Crystals of three elements: Fermi velocity, maximum zone-centre phonon frequency without LO shift and mean nearest-neighbour distance

Below are Fermi velocity, maximum zone-centre phonon frequency without LO shift and mean nearest-neighbour distance for 10 crystals of three elements. Every value is a calculated result. The calculations used LDA and were run in SIESTA 5.4.2.

| crystal | mean Fermi velocity (×10⁵ m/s) | max. phonon at Γ, no LO shift (cm⁻¹) | mean nearest-neighbour distance (Å) |
|---|---|---|---|
| CdAuSb (half-Heusler) | 9.49 | 134.1 | 2.8087 |
| LiAl2Ni (Heusler) | 9.44 | 494.2 | 2.5025 |
| LiAl2Cu (Heusler) | 8.90 | 446.0 | 2.5677 |
| InAuPd2 (P4/mmm) | 6.37 | 201.2 | 2.7960 |
| TaCuIr2 (P4/mmm) | 5.94 | 225.8 | 2.6562 |
| Zr2SiGe (Pmmm) | 3.94 | 332.9 | 2.7203 |
| GePbAs2 (R3m) | 3.87 | 287.7 | 2.5232 |
| MnFe2Co (P4/mmm) | 2.95 | 225.5 | 2.3925 |
| TiWN2 (P-6m2) | 2.40 | 646.5 | 2.1296 |
| VRuSi (half-Heusler) | 2.35 | 299.2 | 2.4406 |

Of all crystals in the table, CdAuSb has the highest Fermi velocity, with 9.49 ×10⁵ m/s. VRuSi has the lowest, with 2.35 ×10⁵ m/s. As a rule, the mean nearest-neighbour distance is larger in crystals whose Fermi velocity is higher. Compare LiAl2Ni with Zr2SiGe. The Fermi velocity is 9.44 ×10⁵ m/s for LiAl2Ni and 3.94 ×10⁵ m/s for Zr2SiGe, so it is higher for LiAl2Ni. The mean nearest-neighbour distance is 2.5025 Å for LiAl2Ni and 2.7203 Å for Zr2SiGe, which is smaller for LiAl2Ni.